This table contains minimum direct gap and volume per atom of 6 crystals of the CsCl type, computed at the PBE level with GPAW 26.7.0.

```
crystal  minimum direct gap (eV)  volume per atom (Å³)
CsBr                       4.271                42.360
RbBr                       4.069                36.988
KI                         3.618                40.654
NaI                        2.834                33.593
CsH                        2.739                28.494
BaS                        1.605                28.672
```

Where the volume per atom is larger, the minimum direct gap is usually larger too. An exception is seen for KI and RbBr: KI has the larger volume per atom of the two (40.654 Å³ against 36.988 Å³), yet its minimum direct gap is smaller (3.618 eV against 4.069 eV).

Slightly too large volumes, and hence slightly too low densities, are usually given by PBE.